### How crystals of three elements differ in net spin moment per atom outside the frozen 4f shells and volume per atom

Here are 12 crystals of three elements, with their net spin moment per atom outside the frozen 4f shells and volume per atom as calculated with PBE using VASP 6.6.1. The column for mean atomic mass is the exception here: it is read off the formula, not computed.

| crystal | net moment per atom, without frozen 4f (μB) | mean atomic mass (u) | volume per atom (Å³) |
|---|---|---|---|
| SmCo12B6 (R-3m) | 0.4 | 48.55 | 9.96 |
| ErAl3Co8 (P3m1) | 0.8 | 59.97 | 12.86 |
| HoTiFe11 (Imm2) | 1.6 | 63.62 | 12.94 |
| NdGa7Fe5 (Imm2) | 0.7 | 70.12 | 14.92 |
| Ho4MnS7 (Cm) | 0.0 | 78.26 | 21.71 |
| DyCoSi (Pnma) | 0.0 | 83.17 | 16.53 |
| TmAlCo (Amm2) | 0.1 | 84.95 | 16.99 |
| TmCr4Sb2 (P4_2nm) | 0.0 | 88.63 | 17.49 |
| DyNi6Sn6 (P6/mmm) | 0.0 | 94.38 | 17.02 |
| TbGaCo (Pnma) | 0.0 | 95.86 | 17.78 |
| TbMn4Sb12 (Im-3) | 0.3 | 108.22 | 23.75 |
| Tb5In4Ni2 (Pbam) | 0.0 | 124.67 | 23.73 |

TbMn4Sb12 tops the list for volume per atom with 23.75 Å³, while SmCo12B6 comes last with 9.96 Å³. As a rule, volume per atom and mean atomic mass rise together in this table. The tendency has exceptions, among them Ho4MnS7 and DyNi6Sn6. Although the volume per atom of Ho4MnS7 is larger, at 21.71 Å³ against 17.02 Å³, its mean atomic mass is lower: 78.26 u against 94.38 u. Among the 3 crystals that contain terbium, the mean volume per atom is 21.75 Å³. For all the others it is 15.60 Å³.